Calculated maximum atomic spin moment, volume per atom and band gap on the k-point mesh of crystals of space group P-3m1

Below are 10 crystals of space group P-3m1 with their maximum atomic spin moment, volume per atom and band gap on the k-point mesh. The values come from PBE+U calculations run in VASP. Zero stands for any gap under 0.1 eV. The mean atomic mass is not a calculated result. It follows from the chemical formula.

| crystal | max. spin moment of an atom (μB) | mean atomic mass (u) | volume per atom (Å³) | gap on the k-point mesh (eV) |
|---|---|---|---|---|
| Ba3Nb2MnO9 | 4.59 | 53.1 | 14.54 | 1.71 |
| TlFeMo2O8 | 4.35 | 48.3 | 18.24 | 2.49 |
| MnCr2Ag6F18 | 3.04 | 42.5 | 14.94 | 0.00 |
| Cr2FeBiO8 | 3.72 | 41.4 | 14.74 | 0.00 |
| Rb3NaCo2F8 | 2.74 | 39.2 | 18.73 | 3.44 |
| Mn2InMo4O17 | 3.28 | 36.7 | 15.76 | 0.00 |
| RbK2V3O8 | 1.83 | 31.7 | 15.79 | 2.03 |
| K3NaMn2F8 | 4.61 | 28.7 | 18.20 | 3.40 |
| Ca5Cr5O14 | 2.83 | 28.5 | 12.66 | 0.00 |
| Li6VCr2F18 | 2.03 | 19.9 | 10.93 | 0.86 |

- The volume per atom mostly follows the band gap on the k-point mesh. A larger band gap on the k-point mesh usually comes with a larger volume per atom.
- Ba3Nb2MnO9 and Mn2InMo4O17 go against this. Although Ba3Nb2MnO9 has the larger band gap on the k-point mesh of the two (1.71 eV and 0.00 eV), its volume per atom of 14.54 Å³ is smaller than the 15.76 Å³ of Mn2InMo4O17.
- Li6VCr2F18 and MnCr2Ag6F18 also go against the tendency. Li6VCr2F18 has the larger band gap on the k-point mesh (0.86 eV against 0.00 eV), yet its volume per atom is smaller than that of MnCr2Ag6F18: 10.93 Å³ against 14.94 Å³.

Calculations of this kind do not show whether all of these crystals can be made. Some of them exist only on paper.